# Point defects in crystals that contain selenium compared by distance to the site's neighbours, maximum gap near the Fermi level and change in volume per atom

The following table gives calculated distance to the site's neighbours, maximum gap near the Fermi level and change in volume per atom for 11 point defects in crystals that contain selenium. The calculations used PBE+D3(BJ) and were carried out in VASP.

| crystal | crystal structure | defect | mean distance to neighbours (Å) | max. gap near the Fermi level (eV) | change in volume (%) |
|---|---|---|---|---|---|
| W2SeS3 | R3m | Cl-doped, cell of 24 atoms | 2.5412 | 0.539 | 0.3 |
| W2TeSe3 | P3m1 | I-doped, cell of 24 atoms | 2.7567 | 0.554 | −0.4 |
| ZrHf3SeS7 | Cm | Y-doped, cell of 24 atoms | 2.6671 | 0.471 | 0.8 |
| HfSeS | P3m1 | Zr-doped, cell of 27 atoms | 2.6210 | 0.519 | 0.1 |
| Ga2TeSe | P-6m2 | Br-doped, cell of 32 atoms | 2.6724 | 0.226 | −0.7 |
| WMo3Se2S6 | P3m1 | Br-doped, cell of 36 atoms | 2.6188 | 0.438 | −0.3 |
| WSeS | P6_3mc | Nb-doped, cell of 24 atoms | 2.4988 | 0.677 | 0.5 |
| Al4Se3S | R3m | Ga-doped, cell of 32 atoms | 2.4854 | 1.141 | 0.0 |
| Sb4Se3S3 | P2_1/m | 6.25% Cd | 2.8158 | 0.909 | −0.8 |
| WMoSeS3 | P3m1 | 8.33% Cl | 2.5223 | 0.491 | −0.1 |
| Bi3SbTe4Se2 | R3m | Mn-doped, cell of 30 atoms | 2.8360 | 0.366 | −2.5 |

Of the crystals listed, Mn-doped Bi3SbTe4Se2 has the largest distance to the site's neighbours (2.8360 Å) and Ga-doped Al4Se3S has the smallest distance to the site's neighbours (2.4854 Å). In most rows, a larger distance to the site's neighbours is paired with a smaller change in volume per atom. Treat this as a tendency, not a rule. A counterexample: Y-doped ZrHf3SeS7 (distance to the site's neighbours 2.6671 Å, change in volume per atom 0.8 %) and Ga-doped Al4Se3S (distance to the site's neighbours 2.4854 Å, change in volume per atom 0.0 %). The distance to the site's neighbours of Y-doped ZrHf3SeS7 is larger, yet its change in volume per atom is larger. Averaged over the 8 crystals that contain sulfur, the distance to the site's neighbours is 2.5963 Å, compared with 2.7550 Å for the remaining crystals.